The shear modulus and elastic constant C11 of crystals of three elements from calculations

Below, the table shows the shear modulus and elastic constant C11 of 10 crystals of three elements, as we calculate them with PET-MAD-S 1.6 in UPET.

| crystal | structure | shear modulus (GPa) | C11 (GPa) |
|---|---|---|---|
| TiRu2W | P4/mmm | 91.14 | 375.8 |
| Y2AlN3 | P-3m1 | 86.64 | 297.8 |
| Ti3AlSi2 | P6_3/mmc | 38.70 | 127.2 |
| Y2BiP3 | P-6m2 | 41.00 | 126.2 |
| Zn3CdS4 | P3m1 | 26.86 | 105.6 |
| MgPb2S3 | P-3m1 | 32.08 | 92.7 |
| AlCuTe2 | R3m | 22.06 | 88.6 |
| Ga4Sb3P | P-43m | 32.14 | 83.6 |
| GaIn3Sb4 | R3m | 23.00 | 78.1 |
| K2PtCl6 | Fm-3m | 8.50 | 25.4 |

Of all the crystals here, TiRu2W shows the highest shear modulus, at 91.14 GPa, while K2PtCl6 shows the lowest shear modulus, at 8.50 GPa. As a rule, the table shows a higher elastic constant C11 for crystals whose shear modulus is higher. Compared with Zn3CdS4, Ga4Sb3P goes against the trend. It has a higher shear modulus, 32.14 GPa instead of 26.86 GPa, and still its elastic constant C11 of 83.6 GPa is lower than the 105.6 GPa of Zn3CdS4.